For 10 crystals that contain titanium the minimum direct gaps were computed with PW91, using VASP, and the results are listed below. All structures used here come from an earlier relaxation with PBEsol. The mean atomic mass in the table is not a calculated result. It follows directly from the formula.

\begin{tabular}{lrr}
\hline
crystal & minimum direct gap (eV) & mean atomic mass (u) \\
\hline
ZrTiO4 (Cm) & 2.98 & 34 \\
TiO2 (rutile) & 1.85 & 27 \\
TiO2 (P4\_2/mnm) & 1.84 & 27 \\
TiO2 (I4\_1/amd) & 2.45 & 27 \\
Ti2FeRuO6 (R3) & 0.63 & 35 \\
Ti2SnPb3O9 (P4/mmm) & 1.73 & 65 \\
ZrTiO4 (P2\_1) & 2.63 & 34 \\
TiSi2O6 (C222) & 4.26 & 22 \\
TiMnO3 (R-3) & 1.24 & 30 \\
Y2HfTiO7 (Cm) & 4.31 & 47 \\
\hline
\end{tabular}

Of all the entries, Y2HfTiO7 comes out with the largest minimum direct gap (4.31 eV) and Ti2FeRuO6 with the smallest (0.63 eV). The minimum direct gap does not say much about the mean atomic mass here. The two do not follow any clear pattern. Compare TiSi2O6 with Y2HfTiO7: the minimum direct gap is 4.26 eV versus 4.31 eV, nearly equal, but the mean atomic mass is 22 u versus 47 u.